**Films that contain titanium and their computed surface energy and work function**

We calculated surface energy and work function for 10 films that contain titanium. The method was PBE, and the program was SIESTA.

```
crystal	crystal structure	film	surface energy (J/m²)	work function (eV)
TiIrSi2(010)	Pmc2_1	14.0 Å	1.671	4.55
TiBeB(11-20)	P-6m2	8.2 Å	3.542	4.10
TiPtSi(001)	Pnma	7.4 Å	2.346	4.01
TiTaAl8(110)	P2/m	7.6 Å	1.356	3.95
TiWO4(100)	I-4m2	7.9 Å	0.843	3.83
TiNiSi(001)	Pnma	10.5 Å	2.769	3.59
TiMo(100)	Cmmm	9.5 Å	2.590	2.95
Sr2TiNbO6(100)	I4/m	8.5 Å	1.243	2.77
ZrTi3VN5(110)	I4mm	6.5 Å	1.199	2.76
Ti2N(100)	rutile	14.9 Å	2.965	2.45
```

Knowing the work function of a crystal here says little about its surface energy. The 3 crystals that contain silicon have a mean work function of 4.05 eV. The others average 3.26 eV.